This table holds calculated minimum direct gaps for 20 crystals of space group Imm2 that contain sulfur. The method was HSE06@PBE, and the program was GPAW. Relaxation of the structures preceded these runs and used PBE. Mean atomic mass is a property of the formula, not an output of the calculations.

| crystal | mean atomic mass (u) | minimum direct gap (eV) |
|---|---|---|
| Be4CdTe4S | 69.1 | 3.10 |
| Mg4CdSe4S | 55.8 | 3.04 |
| Zn2CdS3 | 56.6 | 2.56 |
| Zn3Se2S | 64.4 | 2.36 |
| Zn2BeTeS2 | 55.2 | 2.22 |
| ZnCd2S3 | 64.4 | 2.16 |
| Zn2CdSeS2 | 64.4 | 2.08 |
| Zn4CdSe4S | 72.2 | 2.05 |
| MgZn2TeS2 | 57.8 | 2.04 |
| BeCd2Se2S | 70.6 | 1.92 |
| ZnCd2SeS2 | 72.2 | 1.75 |
| Zn3SO2 | 43.4 | 1.63 |
| CaZn2TeS2 | 60.4 | 1.61 |
| MgCd2Te2S | 89.4 | 1.56 |
| Hg4PbS5 | 117.0 | 1.45 |
| Zn2CdTeS2 | 72.5 | 1.37 |
| Cd2HgS3 | 86.9 | 1.34 |
| Na2Bi2SeS3 | 79.9 | 1.24 |
| Pb3SeS2 | 127.4 | 0.84 |
| InSbTeS2 | 85.7 | 0.63 |

In most cases, where the mean atomic mass is higher, the minimum direct gap is smaller. Not all pairs follow the trend. Be4CdTe4S has a higher mean atomic mass than Zn3SO2 (69.1 u vs. 43.4 u). Its minimum direct gap is larger, though: 3.10 eV vs. 1.63 eV.